Densities of states near the Fermi level of crystals that contain niobium: calculated values

The table lists the calculated densities of states near the Fermi level of 14 crystals that contain niobium, obtained at the r2SCAN+rVV10 level with VASP. The structures used here had first been relaxed with r2SCAN. The column of mean atomic masses derived from the formulas, not from the calculations. The calculations left open whether all of these crystals could be made. A few existed only as predictions on paper.

| crystal | DOS within 0.2 eV of the Fermi level (states/eV per atom) | mean atomic mass (u) |
|---|---|---|
| NbSiGeO6 (P2) | 0.24 | 32 |
| NbSi3C4 (R3m) | 0.35 | 28 |
| Nb2AlC (P6_3/mmc) | 0.37 | 56 |
| Nb2S5 (I4/mmm) | 0.42 | 49 |
| NbO2 (rutile) | 0.46 | 42 |
| NbAl3C4 (Cmmm) | 0.49 | 28 |
| TaNbP2 (Pmmn) | 0.56 | 84 |
| NbAlRhRu (P4mm) | 0.60 | 81 |
| Ti2Nb2Cu5Ag (P4mm) | 0.63 | 71 |
| NbW (Cmme) | 0.66 | 138 |
| NbCo6W (P4/mmm) | 0.86 | 79 |
| TiNb2Ru3 (P4/mmm) | 0.93 | 89 |
| TiNbCu2 (P-6m2) | 0.98 | 67 |
| Nb3W (R-3m) | 1.09 | 116 |

Where the mean atomic mass was higher, the density of states near the Fermi level was usually higher too. Not every pair followed this tendency. TaNbP2 had the higher mean atomic mass (84 u against 67 u for TiNbCu2), yet its density of states near the Fermi level was lower: 0.56 states/eV per atom against 0.98 states/eV per atom. For the 3 crystals that contain tungsten, the average density of states near the Fermi level was 0.87 states/eV per atom. The remaining crystals averaged 0.55 states/eV per atom.